Using GPAW with PBE, the gap between filled and empty levels and maximum atomic spin moment were calculated for each of 7 point defects in crystals that contain fluorine, and the table records the results. Before these calculations, the crystal structures had been relaxed with r2SCAN.

```
crystal  crystal structure                                      defect  gap between filled and empty levels (eV)  max. spin moment of an atom (μB)
MgF2                P3_121                                     16.7% O                                      0.83                               0.5
Cs3RbF4              Pm-3m  F vacancy (next to 6 Cs), cell of 31 atoms                                      0.00                               0.0
Al2GaF9               Cmmm                   S-doped, cell of 24 atoms                                      0.41                               0.5
NaAuF4              I4/mcm                 F vacancy, cell of 23 atoms                                      0.75                               0.5
SrBrF               P4/nmm                   S-doped, cell of 24 atoms                                      0.63                               0.4
CaMgF4              P4/mmm                  Ag-doped, cell of 24 atoms                                      0.00                               0.6
YScF6                Fm-3m                  Ti-doped, cell of 32 atoms                                      0.12                               0.8
```

We found no clear connection between maximum atomic spin moment and gap between filled and empty levels among these crystals.